**Minimum optical phonon frequency, Young's modulus and volume per atom of crystals of space group Cm**

Below are the minimum optical phonon frequency, Young's modulus and volume per atom of 18 crystals of space group Cm. The values are results of PET-MAD-S 1.6 calculations carried out with UPET.

| crystal | min. optical phonon at Γ (cm⁻¹) | Young's modulus (GPa) | volume per atom (Å³) |
|---|---|---|---|
| Cs6ZnSnS6 | 34.35 | 17.80 | 36.69 |
| Mg2Hg3Te4S | 20.78 | 34.34 | 32.44 |
| Cd6Te5Se | 27.77 | 35.15 | 34.11 |
| PtSnTe2S2 | 56.36 | 51.01 | 26.87 |
| Ge7Pb3 | 21.91 | 59.98 | 28.05 |
| AlGaIn2Sb4 | 31.65 | 60.02 | 31.98 |
| AlGa4Sb4P | 56.42 | 81.55 | 27.07 |
| In8AsN7 | 46.34 | 122.15 | 16.82 |
| YGaIn4N6 | 97.30 | 141.33 | 15.23 |
| Si3Ge3C | 77.48 | 154.01 | 17.99 |
| Si4GeC | 137.87 | 177.18 | 16.70 |
| NbMoAs4 | 127.03 | 195.68 | 17.79 |
| Al3Ga3P2N4 | 96.78 | 196.04 | 13.47 |
| ScGa5N6 | 115.44 | 230.69 | 11.85 |
| TaNb2P3 | 135.24 | 280.21 | 15.90 |
| HfTi5CN5 | 132.06 | 389.93 | 10.06 |
| Ti3Ta2CN4 | 130.32 | 401.11 | 10.34 |
| Ta2V3CN4 | 146.32 | 548.43 | 9.64 |

Of all crystals in the table, Ta2V3CN4 has the highest Young's modulus, at 548.43 GPa. Cs6ZnSnS6 has the lowest, at 17.80 GPa. For most crystals in the table, a higher Young's modulus corresponds to a smaller volume per atom. One exception is NbMoAs4. Its Young's modulus is higher than that of YGaIn4N6 (195.68 GPa against 141.33 GPa), but its volume per atom, 17.79 Å³, is larger than that of YGaIn4N6, 15.23 Å³. The 3 crystals that contain tantalum have a mean Young's modulus of 409.92 GPa. For the others, the mean is 129.79 GPa.